# Formation energy and net spin moment per atom for crystals of space group Fm-3m: calculated values

The table below lists formation energy and net spin moment per atom for 14 crystals of space group Fm-3m, all calculated with PBEsol in GPAW 26.7.0.

```
crystal    formation energy (eV/atom)  net moment per atom (μB)
Fe3Sn                          0.0393                      1.53
Mn6GaInC2                     -0.0756                      0.80
Fe3Ge                         -0.1525                      1.29
Fe3Si                         -0.3692                      1.21
FePb2TeO6                     -1.1154                      0.42
ZrVCl6                        -1.5214                      0.38
K3MoCl6                       -1.5415                      0.30
TaMn2AlO6                     -1.9450                      1.00
Sr2FeTeO6                     -1.9901                      0.41
La2MnNiO6                     -2.4791                      0.50
Rb2MnF6                       -2.6858                      0.33
La2TiCuO6                     -2.7427                      0.10
K3CeF6                        -3.1000                      0.09
Cs3CeF6                       -3.1398                      0.10
```

For the net spin moment per atom, the extremes are Fe3Sn (1.53 μB) and K3CeF6 (0.09 μB). The net spin moment per atom and the formation energy move in the same direction for most of these crystals, with a larger net spin moment per atom generally meaning a higher formation energy. The tendency does not hold for TaMn2AlO6 and FePb2TeO6. The net spin moment per atom is 1.00 μB for TaMn2AlO6 and 0.42 μB for FePb2TeO6, while the formation energy is -1.9450 eV/atom and -1.1154 eV/atom respectively, so the formation energy of TaMn2AlO6 is lower. ZrVCl6 and La2MnNiO6 form one more exception. Although La2MnNiO6 has the larger net spin moment per atom (0.50 μB, compared with 0.38 μB for ZrVCl6), the formation energy of La2MnNiO6 is lower, at -2.4791 eV/atom against -1.5214 eV/atom. A mean net spin moment per atom of 0.97 μB holds for the 5 crystals that contain iron, while the rest average 0.40 μB. Look at Fe3Si 1.21 μB, Fe3Ge 1.29 μB, Fe3Sn 1.53 μB: a single element moves down its group, and the net spin moment per atom goes up every time.

Whether all of these crystals can be made is not something these calculations show. A few of them exist only on paper.